## Computed lattice parameter a and Poisson's ratio across crystals of space group P1 that contain selenium

The table lists lattice parameter a and Poisson's ratio for 12 crystals of space group P1 that contain selenium, all calculated with Stillinger-Weber in LAMMPS.

\begin{tabular}{lrr}
\hline
crystal & a (Å) & Poisson's ratio \\
\hline
Zn4Te2SeS & 8.279 & 0.3234 \\
Zn12Te10SeS & 7.348 & 0.3279 \\
Zn4TeSe2S & 7.760 & 0.3132 \\
CdHg4Te4Se & 6.385 & 0.3353 \\
ZnCd8Hg3Se10S2 & 8.109 & 0.2761 \\
Cd4HgTe4Se & 6.393 & 0.3029 \\
ZnCd6HgSe8 & 6.931 & 0.2724 \\
Zn2Cd3TeSeS3 & 7.151 & 0.2885 \\
Zn2CdSe2S & 6.994 & 0.2923 \\
Zn4Cd6TeSe3S6 & 7.107 & 0.2817 \\
Zn4Cd6Te3SeS6 & 7.188 & 0.2943 \\
Cd4TeSe2S & 8.249 & 0.2625 \\
\hline
\end{tabular}

The Poisson's ratio does not follow the lattice parameter a in any obvious way across these crystals. Whether every crystal here can be made is not something these calculations show. Some are purely on paper.